## Computed band gap and net spin moment per atom of crystals that contain oxygen

Using VASP 6.6.1 with PBE0, we computed the band gap and net spin moment per atom of 11 crystals that contain oxygen. The results are listed in the table. Before these calculations, all structures had been relaxed with PBEsol.

```
crystal,structure,band gap (eV),net moment per atom (μB)
DyTaO4,P2/c,6.3,0.833
FePO4,P3_121,4.8,0.833
NdBrO,Cmme,5.3,0.000
NdGaO3,Pnma,6.2,0.600
LaCeO3,P3m1,3.3,0.200
NaV2O5,Pmmn,1.9,0.125
CsVMo2O8,P-3m1,0.0,0.167
GdB3O6,C2/c,8.1,0.700
Na3MnPCO7,P2_1/m,5.2,0.385
Gd2O3,P-3m1,6.3,2.800
Ni3TeO6,R3,3.1,0.200
```

Gd2O3 came out with the largest net spin moment per atom, 2.800 μB, and NdBrO with the smallest net spin moment per atom, 0.000 μB. Crystals with a larger net spin moment per atom tended to have a larger band gap as well. This did not hold for Ni3TeO6 and NdBrO. The net spin moment per atom of Ni3TeO6 was larger, 0.200 μB against 0.000 μB, yet its band gap was smaller, 3.1 eV against 5.3 eV.